Results for crystals of space group P4/nmm: birefringence, static permittivity, refractive index and minimum direct gap

We calculated the birefringence, static permittivity, refractive index and minimum direct gap of 7 crystals of space group P4/nmm with PBE, using Quantum ESPRESSO 7.5. The values are collected below.

```
crystal  birefringence, extraordinary less ordinary index  static relative permittivity  long-wavelength refractive index  minimum direct gap (eV)
CsNaTe                                            −0.0386                             9                              2.08                    2.054
YClO                                              −0.0732                            20                              2.06                    5.134
CsNaSe                                            −0.0153                            10                              2.03                    2.128
BaHCl                                             −0.0167                            10                              1.89                    3.485
SrHCl                                             −0.0048                            10                              1.87                    4.043
SrBrF                                             −0.0423                            10                              1.78                    5.009
CaClF                                             −0.0320                            12                              1.74                    5.681
```

The largest minimum direct gap in the table belongs to CaClF (5.681 eV), the smallest to CsNaTe (2.054 eV). There is a general tendency for the static permittivity to be higher in crystals where the minimum direct gap is larger. The tendency does not hold for CaClF and YClO. With a minimum direct gap of 5.681 eV against 5.134 eV, CaClF still has a static permittivity of 12, which is lower than the 20 of YClO. Crystals that contain chlorine (4 of them) average 4.586 eV in minimum direct gap, compared with 3.064 eV for the remaining entries.